### Crystals that contain indium: formation energy and mean nearest-neighbour distance

Below are formation energy and mean nearest-neighbour distance for 12 crystals that contain indium. They come from calculations with PET-OMAD-S, carried out in UPET 0.3.1. The mean atomic mass column comes from the formulas, not from the calculations.

| crystal | mean atomic mass (u) | formation energy (eV/atom) | mean nearest-neighbour distance (Å) |
|---|---|---|---|
| InAu4Sb (R3) | 171 | -0.04 | 2.8080 |
| In3AuAs2Se2 (P-4m2) | 106 | -0.22 | 2.6075 |
| Ga2In2Te3Se (Fmm2) | 104 | -0.31 | 2.7345 |
| AlInTe2 (I4/mcm) | 99 | -0.35 | 2.8175 |
| InGe (CsCl type) | 94 | 0.19 | 3.0464 |
| AlGaIn4As6 (P3m1) | 84 | -0.23 | 2.5555 |
| Ga3In2As5 (R3m) | 81 | -0.24 | 2.4884 |
| ScInSnC2 (P-4m2) | 61 | 0.80 | 2.3968 |
| Sc4In3N7 (R-3m) | 44 | -1.10 | 2.2582 |
| YSc2InN4 (Cccm) | 44 | -1.42 | 2.2542 |
| Al4GaInP6 (Cm) | 40 | -0.47 | 2.3739 |
| Sc3InN4 (Pmmm) | 38 | -1.50 | 2.2373 |

On the whole, the mean nearest-neighbour distance rises with the mean atomic mass: where the mean atomic mass is higher, the mean nearest-neighbour distance is mostly larger too. For In3AuAs2Se2 and InGe the order is different: In3AuAs2Se2 has the higher mean atomic mass (106 u versus 94 u), while its mean nearest-neighbour distance (2.6075 Å) is smaller than that of InGe (3.0464 Å). Of all entries, InGe shows the largest mean nearest-neighbour distance (3.0464 Å) and Sc3InN4 the smallest (2.2373 Å).